# Table of electron affinity and minimum direct gap for films that contain magnesium

Listed here are 8 films that contain magnesium and their electron affinity and minimum direct gap, each value calculated by VASP 6.6.1 with TPSS. All structures had been relaxed with PBE before these calculations.

| crystal | crystal structure | film | electron affinity (eV) | minimum direct gap (eV) |
|---|---|---|---|---|
| MgTi2O5(001) | Cmcm | 10.1 Å | 3.804 | 2.69 |
| MgZnO2(11-20) | P3m1 | 9.9 Å | 3.590 | 2.15 |
| Mg2PCl(11-20) | P3m1 | 11.9 Å | 3.246 | 1.77 |
| Mg5TeSe3S(100) | Imm2 | 6.4 Å | 3.156 | 2.22 |
| MgSiN2(110) | I-42d | 4.9 Å | 2.899 | 2.31 |
| MgO(10-10) | wurtzite | 5.7 Å | 2.433 | 3.25 |
| MgF2(001) | rutile | 10.8 Å | 1.553 | 6.34 |
| MgSiO3(0001) | R-3 | 13.7 Å | 0.854 | 4.40 |

On the whole, electron affinity runs against minimum direct gap: the larger the minimum direct gap, the smaller the electron affinity, with exceptions. Compare MgTi2O5(001) and Mg2PCl(11-20). MgTi2O5(001) has a larger minimum direct gap (2.69 eV vs 1.77 eV), but its electron affinity is larger: 3.804 eV vs 3.246 eV. The electron affinity of MgTi2O5(001), 3.804 eV, is the largest in the table. That of MgSiO3(0001), 0.854 eV, is the smallest.